The maximum atomic spin moment and gap between filled and empty levels of the 6 point defects in crystals that contain germanium in the following table are calculated values, obtained with PBEsol as implemented in SIESTA. Before these calculations, all structures were relaxed with PBE.

| crystal | crystal structure | defect | max. spin moment of an atom (μB) | gap between filled and empty levels (eV) |
|---|---|---|---|---|
| Ge3N4 | P6_3/m | Ge vacancy, cell of 41 atoms | 0.8 | 0.072 |
| Si2Ge3SnN8 | Pm | Ge vacancy (site 1 of 3), cell of 27 atoms | 1.0 | 0.035 |
| Si3Ge3N8 | Pm | Si vacancy (site 1 of 3), cell of 27 atoms | 0.4 | 0.000 |
| Ge5Sn3 | P3m1 | Sn vacancy (site 1 of 3), cell of 31 atoms | 0.0 | 0.000 |
| ZnGeO3 | R-3 | 12.5% B | 0.2 | 0.000 |
| Ge3Sn3N8 | R3 | Ge vacancy, cell of 27 atoms | 0.8 | 0.018 |

In general, a larger maximum atomic spin moment goes along with a larger gap between filled and empty levels in this set. The Ge vacancy in Si2Ge3SnN8 and the Ge vacancy in Ge3N4 go against this: the Ge vacancy in Si2Ge3SnN8 has the larger maximum atomic spin moment of the two (1.0 μB against 0.8 μB), yet its gap between filled and empty levels is smaller (0.035 eV against 0.072 eV).